Films with (010) faces: work function and density of states near the Fermi level

The following table contains calculated work function and density of states near the Fermi level for 6 films with (010) faces. The calculations used vdW-DF as implemented in SIESTA. These calculations used structures relaxed in advance with PBEsol.

```
crystal        crystal structure    film  work function (eV)  DOS within 0.2 eV of the Fermi level (states/eV per atom)
CoNiRu(010)               P2_1/m   6.4 Å                 4.2                                                       1.54
WMo(010)                    Cmmm   8.9 Å                 4.4                                                       0.87
Ta2WCN2(010)                Amm2   5.8 Å                 4.1                                                       0.52
TaNbAl6(010)                C2/m   9.6 Å                 4.1                                                       0.44
HfTiNbN3(010)               Imm2   8.7 Å                 2.6                                                       0.43
TiVO4(010)                  Cmmm  13.0 Å                 5.5                                                       0.36
```

Of the crystals listed, TiVO4(010) has the largest work function (5.5 eV) and HfTiNbN3(010) the smallest (2.6 eV). No clear relation between the work function and the density of states near the Fermi level is apparent in the table.